## The mean nearest-neighbour distance, elastic constant C11 and effective hole mass of crystals of four elements from calculation

I ran LDA calculations in SIESTA for 10 crystals of four elements, and the table gives their mean nearest-neighbour distance, elastic constant C11 and effective hole mass.

| crystal | structure | mean nearest-neighbour distance (Å) | C11 (GPa) | hole mass (mₑ) |
|---|---|---|---|---|
| SiGeSn2O8 | I-4m2 | 1.76 | 355 | 2.50 |
| Li2TaNbO6 | R-3 | 1.96 | 287 | 1.58 |
| YSc2InN4 | I-4m2 | 2.22 | 361 | 0.33 |
| AlSiPS | P3m1 | 2.29 | 142 | 0.44 |
| Hf2BrN2Cl | R3m | 2.31 | 198 | 0.96 |
| AlCd2AgS4 | I-42m | 2.35 | 92 | 0.60 |
| Al4TeSe2S | R3m | 2.47 | 94 | 0.30 |
| MgPbSeS | P3m1 | 2.57 | 48 | 0.57 |
| LiIn3P2Te2 | P-4m2 | 2.59 | 86 | 0.22 |
| LiAl2AgTe4 | I-4 | 2.64 | 56 | 0.39 |

The mean nearest-neighbour distance and the elastic constant C11 tend to move in opposite directions in this set. Against this trend, YSc2InN4 has an elastic constant C11 of 361 GPa, which is higher than the 355 GPa of SiGeSn2O8, although its mean nearest-neighbour distance of 2.22 Å is larger than the 1.76 Å of SiGeSn2O8.

The highest elastic constant C11 in the table belongs to YSc2InN4 (361 GPa), the lowest to MgPbSeS (48 GPa). The mean elastic constant C11 is 79 GPa for the 3 crystals that contain tellurium and 212 GPa for all other crystals in the table.